Listed here are band gaps for 6 crystals of space group Pm. The values were obtained from calculations with r2SCAN+D3(BJ) in VASP 6.6.1. The calculations were performed on structures relaxed in advance with r2SCAN. The mean atomic mass is derived from the chemical formula rather than from the calculations.

```
crystal,band gap (eV),mean atomic mass (u)
GaIn3AsN3,0.00,66.4
AlIn5Sb4N2,0.00,93.0
SiSnPbC,0.00,91.5
CsNaGe2Br6,3.35,78.1
CsKGe2Br6,3.46,79.7
CsRbGe2Br6,3.55,84.3
```

No clear relation between the mean atomic mass and the band gap is seen in this table. The band gap increases steadily down the group in the series CsNaGe2Br6 3.35 eV, CsKGe2Br6 3.46 eV, CsRbGe2Br6 3.55 eV, in which only one element is varied.